Listed below are 9 films with (11-20) faces together with their ionisation energy and band gap. These values were obtained from calculations with LDA performed in SIESTA. Before these calculations, the structures were relaxed with PBEsol.

```
crystal           crystal structure             film  ionisation energy (eV)  band gap (eV)
NaLi5P2(11-20)                 P3m1            4.3 Å                     2.7           0.85
Al2TeC(11-20)                   R3m            9.0 Å                     4.4           0.41
Si3Ge2Sn(11-20)                P3m1  8.0 Å, H-capped                     4.6           1.12
Si2Ge(11-20)                  P-3m1  7.8 Å, H-capped                     4.7           1.15
Si3Sn(11-20)                   P3m1  6.0 Å, H-capped                     5.2           2.00
MgCd3Te4(11-20)                 R3m           11.5 Å                     5.5           1.59
MgZnCd2O4(11-20)               P3m1            6.8 Å                     5.8           1.03
MgGaInO4(11-20)                 R3m            6.7 Å                     6.3           1.78
MgAlGaO4(11-20)                 R3m            4.7 Å                     6.7           2.75
```

The ionisation energy and the band gap tended to rise together: where the ionisation energy was higher, the band gap was usually larger as well. A comparison of MgZnCd2O4(11-20) and Si2Ge(11-20) gave a contrary result: MgZnCd2O4(11-20) had a higher ionisation energy (5.8 eV, against 4.7 eV for Si2Ge(11-20)), but its band gap was smaller (1.03 eV, against 1.15 eV). Of the crystals in the table, MgAlGaO4(11-20) had the largest band gap, at 2.75 eV, and Al2TeC(11-20) the smallest, at 0.41 eV.